Listed below are 6 films that contain selenium together with their minimum direct gap and ionisation energy, as obtained from calculations with PBE+D3 in CP2K 2026.2.

\begin{tabular}{lrrrr}
\hline
crystal & crystal structure & film & minimum direct gap (eV) & ionisation energy (eV) \\
\hline
GaCuSe2(110) & I-42d & 6.0 Å & 1.043 & 5.226 \\
LaCuSeO(100) & P4/nmm & 6.1 Å & 1.017 & 3.278 \\
CaSe(001) & rock salt & 8.8 Å & 2.440 & 4.881 \\
CdHgSeS(11-20) & R3m & 4.3 Å & 1.635 & 5.702 \\
Zn3SeS2(11-20) & P3m1 & 5.8 Å & 2.295 & 5.758 \\
Hg3SeS2(010) & Cm & 12.6 Å & 0.457 & 5.488 \\
\hline
\end{tabular}

The crystals Zn3SeS2(11-20) and LaCuSeO(100) mark the two ends of the range in ionisation energy, with 5.758 eV and 3.278 eV, respectively. Knowledge of the ionisation energy of a crystal in this table gives little indication of its minimum direct gap. A comparison of group means shows that the 3 crystals that contain sulfur average 5.649 eV in ionisation energy, and the others 4.462 eV.